**Calculated band gap and maximum zone-centre phonon frequency without LO shift of crystals of space group F-43m that contain bismuth**

We collect here the band gap and maximum zone-centre phonon frequency without LO shift of 7 crystals of space group F-43m that contain bismuth. PBEsol calculations in VASP 6.6.1 provide every value.

```
crystal     band gap (eV)  max. phonon at Γ, no LO shift (cm⁻¹)
SrLiHfBiO6           1.75                                830.51
KCaZrBiO6            1.61                                801.53
LiHfTiBiO6           1.29                                897.14
NaHfTiBiO6           1.26                                886.89
Li5BiO               0.19                                801.53
Ag2HgBi              0.00                                 77.52
Li2HgBi              0.00                                233.95
```

Ag2HgBi has the lowest maximum zone-centre phonon frequency without LO shift of the set and LiHfTiBiO6 the highest, with 77.52 cm⁻¹ and 897.14 cm⁻¹. The maximum zone-centre phonon frequency without LO shift and the band gap mostly rise together in this table. One exception involves LiHfTiBiO6 and SrLiHfBiO6. Although LiHfTiBiO6 has the higher maximum zone-centre phonon frequency without LO shift, with 897.14 cm⁻¹ against 830.51 cm⁻¹, its band gap of 1.29 eV is smaller than that of SrLiHfBiO6, 1.75 eV. We also find the reverse behaviour for NaHfTiBiO6 and KCaZrBiO6: the maximum zone-centre phonon frequency without LO shift of NaHfTiBiO6 (886.89 cm⁻¹) is higher than that of KCaZrBiO6 (801.53 cm⁻¹), but the band gap of NaHfTiBiO6 (1.26 eV) is smaller than that of KCaZrBiO6 (1.61 eV). Of the crystals in the table, 3 contain hafnium. Their mean maximum zone-centre phonon frequency without LO shift is 871.51 cm⁻¹, against 478.63 cm⁻¹ for the remainder.

These calculations leave open whether every crystal listed here can be made. Some exist only on paper.